### Selected films with (100) faces and their calculated work function and density of states near the Fermi level

For 10 films with (100) faces, the work function and density of states near the Fermi level given here were obtained from calculations with vdW-DF, performed in SIESTA 5.4.2. Prior to these calculations, the structures were relaxed with PBE.

\begin{tabular}{lrrrr}
\hline
crystal & crystal structure & film & work function (eV) & DOS within 0.2 eV of the Fermi level (states/eV per atom) \\
\hline
TaWN2(100) & Imm2 & 5.8 Å & 4.3 & 0.634 \\
TaW(100) & Cmmm & 11.3 Å & 3.5 & 1.119 \\
Al3Co5Cu5Sn2(100) & – & 7 Å, Sn at the surface & 4.2 & 0.870 \\
Al3In2Co5Cu5(100) & – & 7 Å, In at the surface & 4.1 & 0.894 \\
ZrHfSi2(100) & P2\_1/m & 5.3 Å & 3.6 & 0.617 \\
Ti2Al3Co5Cu5(100) & – & 7 Å, Ti at the surface & 3.6 & 0.793 \\
TiPdSi2(100) & Pmn2\_1 & 3.9 Å & 4.4 & 0.800 \\
TaVP2(100) & Imm2 & 9.7 Å & 4.6 & 0.691 \\
VAl3(100) & I4/mmm & 5.7 Å & 4.2 & 0.701 \\
Al5As2N3(100) & I-4m2 & 5.3 Å & 4.1 & 0.102 \\
\hline
\end{tabular}

The values given here reveal no systematic dependence of the work function on the density of states near the Fermi level. Although the density of states near the Fermi level of Ti2Al3Co5Cu5(100) (0.793 states/eV per atom) is close to that of TiPdSi2(100) (0.800 states/eV per atom), the two crystals differ markedly in work function: 3.6 eV against 4.4 eV. Among the crystals in the table, TaVP2(100) has the largest work function, at 4.6 eV, and TaW(100) has the smallest work function, at 3.5 eV.